You'll find 12 platinum vacancies listed below together with their defect formation energy and density of states near the Fermi level, each calculated with PBE using VASP.

| crystal | crystal structure | defect | defect formation energy (eV) | DOS within 0.4 eV of the Fermi level (states/eV per atom) |
|---|---|---|---|---|
| Al2Pt | antifluorite | Pt vacancy, cell of 47 atoms | 3.6 | 0.381 |
| PtIrSi2 | P2_1/m | Pt vacancy, cell of 31 atoms | 2.6 | 0.202 |
| CoPt3Si4 | Pm | Pt vacancy (site 2 of 3), cell of 31 atoms | 2.1 | 0.256 |
| Pd2Pt2Si3Ge | Pm | Pt vacancy (next to 2 Ge, 4 Pd and 4 Si), cell of 31 atoms | 2.1 | 0.282 |
| GaCu6Pt | P4/mmm | Pt vacancy, cell of 31 atoms | 1.6 | 0.340 |
| Li2PtSb | F-43m | Pt vacancy, cell of 31 atoms | 1.5 | 0.312 |
| PtRh | P4/mmm | Pt vacancy, cell of 31 atoms | 1.4 | 1.622 |
| MnPt3 | Cu3Au type | Pt vacancy, cell of 31 atoms | 1.3 | 0.850 |
| Pt2Rh | CdI2 type | Pt vacancy, +1.5% biaxial strain in the (0001) plane, cell of 26 atoms | 1.1 | 1.609 |
| TiPt8 | I4/mmm | Pt vacancy (next to 10 Pt and 2 Ti), cell of 26 atoms | 1.0 | 0.815 |
| GaPt6Sn | P4/mmm | Pt vacancy (next to 8 Pt and 4 Sn), cell of 31 atoms | 0.8 | 0.485 |
| PtSb | NiAs type | Pt vacancy, cell of 31 atoms | -0.2 | 0.491 |

Of all the crystals here, the Pt vacancy in PtRh has the highest density of states near the Fermi level (1.622 states/eV per atom) and the Pt vacancy in PtIrSi2 the lowest (0.202 states/eV per atom). If you compare two crystals, the one with the higher density of states near the Fermi level usually has the lower defect formation energy. There are exceptions, such as the Pt vacancy in PtRh compared with the Pt vacancy in GaPt6Sn. The density of states near the Fermi level is higher for the Pt vacancy in PtRh, at 1.622 states/eV per atom rather than 0.485 states/eV per atom, and yet the defect formation energy is higher, at 1.4 eV rather than 0.8 eV. Split the table into the 3 crystals that contain silicon and the rest, and the mean density of states near the Fermi level is 0.247 states/eV per atom in the first group and 0.767 states/eV per atom in the second. All defects here are neutral, with energies given for exchange of atoms with the pure elements.